Calculations with PBE0 in PySCF were carried out for 10 crystals that contain carbon, and the resulting band gaps are tabulated below. Relaxation of the crystal structures had been carried out with PBEsol in advance. Mean atomic masses are taken from the chemical formula and are not results of the calculations.

| crystal | mean atomic mass (u) | band gap (eV) |
|---|---|---|
| SiCO4 (F-43m) | 17 | 9.0 |
| SiC (wurtzite) | 20 | 4.0 |
| Si3C5 (P-43m) | 18 | 3.1 |
| Si3GeC4 (Pmm2) | 26 | 3.1 |
| SiC3 (P3m1) | 16 | 2.9 |
| Si3SnC4 (P3m1) | 31 | 2.7 |
| Si3SnC4 (Pmm2) | 31 | 2.4 |
| Si3PbC4 (Pmm2) | 42 | 2.2 |
| Si5C3 (P3m1) | 22 | 0.0 |
| Ca3TeC (Pm-3m) | 52 | 0.0 |

The series Si3GeC4 3.1 eV, Si3SnC4 (Pmm2) 2.4 eV, Si3PbC4 2.2 eV follows one element down its group, and the band gap is lower at each step. The band gap mostly decreases as the mean atomic mass increases. SiC does not follow this tendency. Compared with SiC3, it has the higher mean atomic mass (20 u against 16 u), but the larger band gap (4.0 eV against 2.9 eV). In addition, Si3SnC4 (P3m1) deviates from the tendency when compared with Si5C3. Its mean atomic mass is higher (31 u compared with 22 u), whereas its band gap is larger than that of Si5C3 (2.7 eV compared with 0.0 eV).